Crystals of space group Pmc2_1 that contain arsenic and their calculated band gap and lattice parameter b

For 8 crystals of space group Pmc2_1 that contain arsenic, the band gap and lattice parameter b were calculated with r2SCAN, using the unnamed code, and the results are collected in the table. The mean atomic mass is given for reference and is obtained from the formula alone.

```
crystal	band gap (eV)	b (Å)	mean atomic mass (u)
GaInSbAs	0.00	7.489	95
VCrAs2	0.00	6.152	63
GaInAsN	0.00	6.543	68
Ga2SbAs	0.30	7.197	84
GaInAs2	0.36	7.205	84
Li2MnFeAs2O8	0.70	4.885	29
GaInAsP	0.96	7.079	73
AlInAs2	1.23	7.194	73
```

- The lattice parameter b spans from 4.885 Å for Li2MnFeAs2O8 to 7.489 Å for GaInSbAs.
- In most pairs of crystals, the one with the larger lattice parameter b also has the higher mean atomic mass.
- Splitting the table into the 5 crystals that contain gallium and the rest gives mean lattice parameter b values of 7.103 Å and 6.077 Å.

Whether each of these crystals can actually be made is not something these calculations answer. Some of them exist only on paper.